Maximum atomic spin moment, volume per atom and band gap on the k-point mesh for a set of crystals of space group Pnma

Listed are 9 crystals of space group Pnma together with their maximum atomic spin moment, volume per atom and band gap on the k-point mesh. The numbers come from calculations with PBE+U, run in VASP. Zero stands for any gap under 0.1 eV.

| crystal | max. spin moment of an atom (μB) | volume per atom (Å³) | gap on the k-point mesh (eV) |
|---|---|---|---|
| GdNiPb | 6.9 | 21.9 | 0.00 |
| TiTlCoO4 | 2.7 | 13.6 | 0.00 |
| CoSbO3 | 2.7 | 11.7 | 0.00 |
| Eu2CdSe3 | 6.7 | 28.8 | 1.07 |
| SrVGeO4 | 2.7 | 14.9 | 1.17 |
| GdTlAg2S3 | 6.9 | 23.6 | 1.47 |
| BaVBO4 | 1.9 | 13.2 | 1.95 |
| CaMnSiO4 | 4.6 | 13.2 | 3.02 |
| KGdF4 | 6.8 | 15.0 | 7.02 |

With a maximum atomic spin moment of 6.9 μB, GdTlAg2S3 is close to KGdF4 at 6.8 μB. Their volumes per atom are not close, though, at 23.6 Å³ and 15.0 Å³. As a rough rule in this set, the larger the maximum atomic spin moment, the larger the volume per atom, with some pairs breaking the pattern.

A case that breaks the pattern is GdNiPb. Its maximum atomic spin moment of 6.9 μB is larger than the 6.7 μB of Eu2CdSe3, and yet its volume per atom, at 21.9 Å³, is smaller than the 28.8 Å³ of Eu2CdSe3. CaMnSiO4 is another exception. Its maximum atomic spin moment is larger than that of SrVGeO4 (4.6 μB against 2.7 μB), yet its volume per atom, at 13.2 Å³, is smaller than the 14.9 Å³ of SrVGeO4.